# Isotopically pure lattice thermal conductivity at 300 K, Debye temperature, bulk modulus and maximum zone-centre phonon frequency without LO shift across a set of crystals with the wurtzite structure

For 13 crystals with the wurtzite structure, we calculated the isotopically pure lattice thermal conductivity at 300 K, Debye temperature, bulk modulus and maximum zone-centre phonon frequency without LO shift with PET-OMat-S, running UPET 0.3.1. Here is what came out.

```
crystal,"lattice thermal conductivity at 300 K, single isotopes (W/(m K))",elastic Debye temperature (K),bulk modulus (GPa),"max. phonon at Γ, no LO shift (cm⁻¹)"
SiC,449.08,1146,208.8,805.9
BP,389.73,1050,156.8,799.4
AlP,80.12,539,83.1,428.4
ZnO,51.87,409,123.7,512.5
InN,112.51,381,119.0,536.2
ZnS,35.75,360,73.1,323.0
MgS,35.29,348,55.0,326.4
GaAs,29.21,314,57.8,251.7
GaSb,17.57,242,43.5,210.3
InAs,21.17,232,47.4,199.0
ZnTe,13.06,211,40.7,170.8
InSb,9.91,189,40.0,162.8
CdSe,8.68,186,45.2,174.4
```

The isotopically pure lattice thermal conductivity at 300 K ranges from 8.68 W/(m K) for CdSe up to 449.08 W/(m K) for SiC. On the whole, the Debye temperature follows the isotopically pure lattice thermal conductivity at 300 K upward, although some crystals may not fit the trend. InN and AlP go against this. The isotopically pure lattice thermal conductivity at 300 K of InN is higher (112.51 W/(m K) versus 80.12 W/(m K)), but its Debye temperature, 381 K, is lower than the 539 K of AlP.